Crystals that contain lithium: calculated band gap, effective electron mass and effective hole mass

Using GPAW with WC, I calculated the band gap, effective electron mass and effective hole mass of 10 crystals that contain lithium, as listed below. The structures were not relaxed in these runs, as that had already been done with PBE. The mean atomic mass was derived from the formula rather than from the runs.

\begin{tabular}{lrrrrr}
\hline
crystal & structure & band gap (eV) & mean atomic mass (u) & electron mass (mₑ) & hole mass (mₑ) \\
\hline
LiZrTiBiO6 & Cm & 2.943 & 45.10 & 2.3 & 1.785 \\
LiTaNbAgO6 & C2 & 2.299 & 48.47 & 1.1 & 2.467 \\
LiAgI2O6 & P3 & 2.019 & 46.46 & 1.1 & 1.777 \\
Li2NbAsO6 & R-3 & 2.360 & 27.77 & 0.7 & 2.181 \\
Li2NbSbO6 & R-3 & 2.634 & 32.45 & 0.7 & 2.116 \\
CsLiTa2O6 & Amm2 & 2.682 & 59.77 & 0.6 & 1.692 \\
Na2LiGa3Se3S3 & P31c & 0.904 & 49.60 & 0.4 & 0.455 \\
LiBiO2 & P6\_3/mmc & 0.562 & 61.98 & 0.4 & 1.715 \\
Na5LiS6 & Amm2 & 0.656 & 26.19 & 0.4 & 0.972 \\
Li2AlAgN2 & Pmn2\_1 & 0.307 & 29.46 & 0.3 & 1.738 \\
\hline
\end{tabular}

The smallest effective hole mass belonged to Na2LiGa3Se3S3 (0.455 mₑ) and the largest effective hole mass to LiTaNbAgO6 (2.467 mₑ). There was a general tendency for a larger effective hole mass to go with a larger effective electron mass. Li2NbAsO6 and LiZrTiBiO6 did not fit this. The effective hole mass of Li2NbAsO6 was larger (2.181 mₑ against 1.785 mₑ), but its effective electron mass was smaller, 0.7 mₑ against 2.3 mₑ. The 7 crystals that contain oxygen had a mean effective hole mass of 1.962 mₑ, against 1.055 mₑ for the rest. LiZrTiBiO6 and LiAgI2O6 had nearly the same effective hole mass (1.785 mₑ and 1.777 mₑ) but clearly different effective electron mass: 2.3 mₑ against 1.1 mₑ.